# Results for crystals that contain oxygen: band gaps

For 6 crystals that contain oxygen, the band gaps were calculated with revPBE+U, using VASP, and the results are collected in the table. The geometries come from a prior relaxation with PBEsol, a method other than the one used for the properties. No calculation enters the mean atomic mass, which follows from the composition given by each formula.

<table>
<tr><th>crystal</th><th>mean atomic mass (u)</th><th>band gap (eV)</th></tr>
<tr><td>TaNb2VO10 (Pm)</td><td>41.26</td><td>2.1</td></tr>
<tr><td>NbVO5 (P2/m)</td><td>31.98</td><td>1.5</td></tr>
<tr><td>CaHfTiPbO6 (Pm)</td><td>56.96</td><td>3.3</td></tr>
<tr><td>CaHf2PbO6 (Pmm2)</td><td>70.03</td><td>3.4</td></tr>
<tr><td>TaNbO5 (P2/m)</td><td>50.55</td><td>2.7</td></tr>
<tr><td>CaTi2PbO6 (Pmm2)</td><td>43.90</td><td>3.1</td></tr>
</table>

As a rule, where the band gap is larger, the mean atomic mass is higher too. CaTi2PbO6 and TaNbO5 go against this tendency: CaTi2PbO6 has the larger band gap (3.1 eV against 2.7 eV), yet its mean atomic mass is lower, 43.90 u against 50.55 u. If only the 3 crystals that contain lead are taken, the mean band gap is 3.3 eV. For the crystals that remain it is 2.1 eV. In the band gap column, the top value is found for CaHf2PbO6 and the bottom value for NbVO5, 3.4 eV and 1.5 eV respectively.